**Computed band gap on the k-point mesh, formation energy and maximum atomic spin moment for crystals of space group R-3c**

The table below lists the band gap on the k-point mesh, formation energy and maximum atomic spin moment of 16 crystals of space group R-3c, as calculated with PBE+U in VASP. A gap below 0.1 eV counts as zero. The mean atomic mass did not come from the calculations. It was obtained directly from the formula of each crystal.

```
crystal     mean atomic mass (u)  gap on the k-point mesh (eV)  formation energy (eV/atom)  max. spin moment of an atom (μB)
EuTl3Si7                    87.4                          0.00                        0.40                              6.78
RbK3EuBr6                   75.8                          2.49                       −2.13                              6.74
EuRh3Ge7                    88.1                          0.00                       −0.47                              6.69
NbMn3AgO6                   42.0                          1.20                       −1.93                              4.60
Ca3FeCoO6                   30.1                          0.56                       −2.45                              4.23
Ca3GaFeO6                   31.1                          2.62                       −2.69                              4.22
Sr3FeRhO6                   47.1                          1.50                       −2.44                              4.21
CaAl2Fe2O7                  26.5                          3.50                       −2.48                              4.21
BaFeC2O6                    31.3                          3.87                       −2.24                              3.76
Ca3CrGaO6                   30.7                          2.66                       −2.81                              2.95
Sr3VPdO6                    46.9                          0.35                       −2.43                              2.52
Sr3CrCdO6                   47.6                          1.21                       −2.57                              2.03
Mg3VRhO6                    29.3                          1.01                       −2.24                              1.95
Ca3InNiO6                   35.4                          0.00                       −2.47                              1.44
Ba3NaVO6                    52.9                          2.15                       −2.77                              0.00
NaCa3VO6                    26.4                          2.07                       −2.89                              0.00
```

On the whole, where the formation energy was higher, the maximum atomic spin moment was larger too. Compared with Ca3GaFeO6, Mg3VRhO6 had a higher formation energy, −2.24 eV/atom against −2.69 eV/atom, and yet a smaller maximum atomic spin moment, 1.95 μB against 4.22 μB, contrary to the tendency. Splitting the table gave a mean maximum atomic spin moment of 6.74 μB for the 3 crystals that contain europium and of 2.78 μB for the others. Not all of these crystals were necessarily accessible in practice. The calculations did not address this, and some structures were purely hypothetical.